**Computed values of band gaps for crystals that contain scandium**

The band gaps of 9 crystals that contain scandium were obtained from PBEsol+SOC calculations run in GPAW, and the results are tabulated here. The geometries used here came from an earlier relaxation with r2SCAN. The mean atomic mass was taken from the formula and was not calculated.

| crystal | mean atomic mass (u) | band gap (eV) |
|---|---|---|
| ScAl2GaO6 (P-3m1) | 26.46 | 3.397 |
| YScGa2N4 (I-4) | 41.17 | 2.439 |
| KScS2 (R-3m) | 37.04 | 1.647 |
| NaScS2 (R-3m) | 33.02 | 1.559 |
| Sc3InN4 (Cmmm) | 38.21 | 0.716 |
| ScInS2 (R-3m) | 55.97 | 0.312 |
| Sc3AlN4 (Cmmm) | 27.23 | 0.194 |
| ScP2S4I (P4/mmm) | 45.26 | 0.000 |
| ScBP2 (P-3m1) | 29.43 | 0.000 |

No clear relation between the mean atomic mass and the band gap was seen in this table.